Minimum direct gaps calculated for crystals that contain tellurium

This memo collects calculated minimum direct gaps for 18 crystals that contain tellurium. The calculations were run with HSE06 in VASP. The crystal structures had been relaxed with PBEsol before these calculations were run. The mean atomic mass is taken from the formula of each crystal and was not calculated.

| crystal | structure | minimum direct gap (eV) | mean atomic mass (u) |
|---|---|---|---|
| TeO2 | P4_32_12 | 4.258 | 53.20 |
| Sr2NiTeO6 | C2/m | 4.048 | 45.75 |
| BeTe | wurtzite | 3.544 | 68.31 |
| SrTe | rock salt | 3.231 | 107.61 |
| Mg4TeSe3 | P-43m | 3.032 | 57.72 |
| NaAl2AgTe4 | I-4 | 2.386 | 86.90 |
| ZnBe3Cd2Te3Se3 | P31m | 2.342 | 78.08 |
| MgCd3Te4 | P-43m | 1.965 | 108.99 |
| Cu3TeS3Cl | R3m | 1.858 | 56.23 |
| Na2HgSiTeSe3 | Cm | 1.850 | 79.90 |
| ZnPbTe2 | P-4m2 | 1.782 | 131.94 |
| In2Te5 | I4/m | 1.419 | 123.95 |
| Na2Ga2Te3Se | Fmm2 | 1.345 | 80.90 |
| GaCuTeSe | Cc | 1.296 | 84.96 |
| Cd2TeSe | R3m | 1.100 | 107.85 |
| HgZnTe2 | P3m1 | 0.823 | 130.29 |
| CdHg3Te4 | P-43m | 0.335 | 153.07 |
| Hg4PbTe4Se | R3m | 0.219 | 159.89 |

The minimum direct gap and the mean atomic mass mostly move in opposite directions. A crystal with a larger minimum direct gap usually has a lower mean atomic mass. Comparing SrTe with Cu3TeS3Cl shows an exception. The minimum direct gap of SrTe is larger (3.231 eV against 1.858 eV), while its mean atomic mass is higher (107.61 u against 56.23 u). At the upper end of the minimum direct gap values is TeO2, with 4.258 eV. At the lower end is Hg4PbTe4Se, with 0.219 eV.